I calculated the densities of 11 crystals that contain selenium with Stillinger-Weber, using LAMMPS 22 Jul 2025, and collected the results in the table below. Unlike the other columns, the mean atomic mass needs no calculation beyond the formula.

| crystal | structure | density (g/cm³) | mean atomic mass (u) |
|---|---|---|---|
| Zn4SeS3 | R3m | 4.40 | 54.6 |
| Zn8Se5S3 | R3m | 4.85 | 63.4 |
| Zn5CdSe3S3 | Cm | 4.81 | 64.4 |
| Zn4CdSe3S2 | R3m | 4.95 | 67.5 |
| Zn4Cd4TeSe3S4 | Pm | 5.11 | 75.2 |
| Zn5Te3Se2 | I-4m2 | 5.51 | 86.8 |
| Zn2Cd2TeSe3 | Pm | 5.62 | 90.0 |
| Zn3HgTe2SeS | P3m1 | 6.13 | 95.4 |
| Cd3HgSe4 | Pm | 6.37 | 106.7 |
| CdHg3SeS3 | Amm2 | 7.17 | 111.2 |
| Zn2Hg4Te3SeS2 | Pm | 7.29 | 121.6 |

The density ranges from 4.40 g/cm³ for Zn4SeS3 up to 7.29 g/cm³ for Zn2Hg4Te3SeS2. On the whole, a higher density goes with a higher mean atomic mass in this table. Zn8Se5S3 has a higher density than Zn5CdSe3S3 (4.85 g/cm³ against 4.81 g/cm³), yet its mean atomic mass is lower (63.4 u against 64.4 u). The mean density comes to 6.74 g/cm³ over the 4 crystals that contain mercury, and to 5.04 g/cm³ over all others.